Calculated density, formation energy and mean nearest-neighbour distance for crystals of space group F-43m

The table lists density, formation energy and mean nearest-neighbour distance for 15 crystals of space group F-43m. All values were calculated with PBE in CP2K.

```
crystal     density (g/cm³)  formation energy (eV/atom)  mean nearest-neighbour distance (Å)
Al4GaHgSe8            5.059                      -0.684                               2.6063
NiCuRh4S8             5.503                      -0.460                               2.2929
GaAlSb2               4.645                      -0.184                               2.7022
NiPdRh4S8             5.723                      -0.446                               2.3129
LiMg2Ge               2.768                      -0.132                               2.9231
ScTaZnRe             11.771                      -0.146                               2.7967
TaPbSbO6              7.854                      -1.818                               2.0760
VAlRe2               13.077                      -0.125                               2.6482
HfTaZnRe             14.861                      -0.184                               2.8094
BaSrZrHfO6            6.663                      -3.352                               2.2591
CsRbSnCl6             3.047                      -1.512                               2.7736
LaYMgOs               7.590                       0.051                               3.1558
LiGaIr4O8             9.752                      -0.782                               2.0468
InAlSb2               4.789                      -0.145                               2.7533
BaHfMoO6              6.414                      -2.698                               2.0630
```

Mean nearest-neighbour distance ranges from 2.0468 Å for LiGaIr4O8 to 3.1558 Å for LaYMgOs. There is a tendency here. Crystals with a larger mean nearest-neighbour distance usually have a higher formation energy. Compare HfTaZnRe with VAlRe2. HfTaZnRe has the larger mean nearest-neighbour distance (2.8094 Å against 2.6482 Å), but its formation energy is lower (-0.184 eV/atom against -0.125 eV/atom). Compare NiCuRh4S8 with BaSrZrHfO6. Mean nearest-neighbour distance: 2.2929 Å and 2.2591 Å, nearly the same. Formation energy: -0.460 eV/atom and -3.352 eV/atom, clearly different.